# Minimum direct gap, lattice parameter b and lattice parameter a computed for crystals of space group C222

Listed below are the minimum direct gap, lattice parameter b and lattice parameter a of 6 crystals of space group C222, as calculated using optB88-vdW and the CP2K 2026.2 code.

```
crystal,minimum direct gap (eV),b (Å),a (Å)
ZrTi3O8,2.152,9.948,5.4536
HfTi3O8,2.206,9.874,5.4367
Ti3GeO8,2.368,9.667,5.3443
Si2SnO6,3.279,9.501,5.2181
TiSi2O6,4.159,9.427,5.1470
Si2GeO6,4.539,9.019,5.1417
```

Among the crystals considered, Si2GeO6 has the largest minimum direct gap (4.539 eV) and ZrTi3O8 the smallest (2.152 eV). The ranking by minimum direct gap is the exact reverse of the ranking by lattice parameter a, with no exceptions.